## Calculated minimum direct gap and electronic permittivity for crystals that contain oxygen

Calculated with PBEsol in VASP 6.6.1, the minimum direct gap and electronic permittivity of 8 crystals that contain oxygen are listed here.

| crystal | structure | minimum direct gap (eV) | electronic relative permittivity |
|---|---|---|---|
| Ti3GeO8 | P2/m | 1.57 | 6.893 |
| VBO4 | I-4 | 2.96 | 3.549 |
| LaGaO3 | R-3c | 3.83 | 5.052 |
| SbAsO4 | I4_1/a | 2.25 | 6.427 |
| PbTiO3 | cubic perovskite | 1.56 | 8.636 |
| AgAsO2 | C2 | 2.51 | 4.637 |
| LiAsO3 | R-3 | 3.86 | 3.617 |
| HfSiSn2O8 | Cmm2 | 1.98 | 4.427 |

The electronic permittivity is highest for PbTiO3 and lowest for VBO4. Broadly, electronic permittivity falls as minimum direct gap rises. The tendency fails for LaGaO3 and HfSiSn2O8: minimum direct gap 3.83 eV against 1.98 eV, electronic permittivity 5.052 against 4.427. The crystal with the larger minimum direct gap, LaGaO3, has the higher electronic permittivity.